Effective hole mass and minimum direct gap of crystals that contain arsenic

Collected here are 6 crystals that contain arsenic together with their effective hole mass and minimum direct gap, as calculated in VASP with RPBE. The calculations use crystal structures that had already been relaxed with another method, PBEsol. Only the mean atomic mass is not a calculated result. It is obtained from the formula.

| crystal | hole mass (mₑ) | minimum direct gap (eV) | mean atomic mass (u) |
|---|---|---|---|
| BaSrAs4O12 (P2/m) | 2.474 | 3.647 | 40 |
| Al2AsP (R3m) | 0.294 | 2.318 | 40 |
| Al3As2P (Cmc2_1) | 0.361 | 2.071 | 44 |
| Al6Sb3AsP2 (Pmm2) | 0.254 | 0.935 | 55 |
| BaCa2As2 (Cmc2_1) | 0.402 | 0.958 | 73 |
| BaInAs (P3m1) | 0.253 | 0.829 | 109 |

On the whole, the minimum direct gap is larger where the effective hole mass is larger, although the rule is not strict. BaCa2As2 and Al2AsP provide a counterexample. The effective hole mass of BaCa2As2 is larger (0.402 mₑ against 0.294 mₑ), but the minimum direct gap of BaCa2As2 is smaller (0.958 eV against 2.318 eV).